Here we collect 13 crystals of space group Pm-3m that contain fluorine. For each one the table gives the Debye temperature and lattice parameter a, calculated with PET-OMAD-S using UPET.

| crystal | elastic Debye temperature (K) | a (Å) |
|---|---|---|
| Rb4IF3 | 175.94 | 6.38 |
| Cs4ClF3 | 160.29 | 6.29 |
| Rb4BrF3 | 196.30 | 6.11 |
| Ba3CdF8 | 254.55 | 5.96 |
| Rb4ClF3 | 211.00 | 5.96 |
| BaSr3F8 | 338.36 | 5.86 |
| CdPb3F8 | 227.00 | 5.77 |
| K4ClF3 | 291.14 | 5.66 |
| BaCd3F8 | 251.78 | 5.58 |
| CsK3F4 | 253.09 | 5.53 |
| Na4IF3 | 290.75 | 5.42 |
| K4HF3 | 321.90 | 5.36 |
| CsLi3F4 | 337.20 | 5.07 |

Among these crystals, BaSr3F8 has the highest Debye temperature (338.36 K) and Cs4ClF3 the lowest (160.29 K). Crystals with a larger lattice parameter a tend to have a lower Debye temperature, though not in every case. Compare BaSr3F8 with CsK3F4: BaSr3F8 has a larger lattice parameter a (5.86 Å versus 5.53 Å), and still its Debye temperature of 338.36 K is higher than the 253.09 K of CsK3F4. Averaged over the 3 crystals that contain rubidium, the Debye temperature is 194.41 K, compared with 272.61 K for the rest. In the series Rb4ClF3 211.00 K, Rb4BrF3 196.30 K, Rb4IF3 175.94 K, only one element changes, moving down a group, and the Debye temperature decreases every time.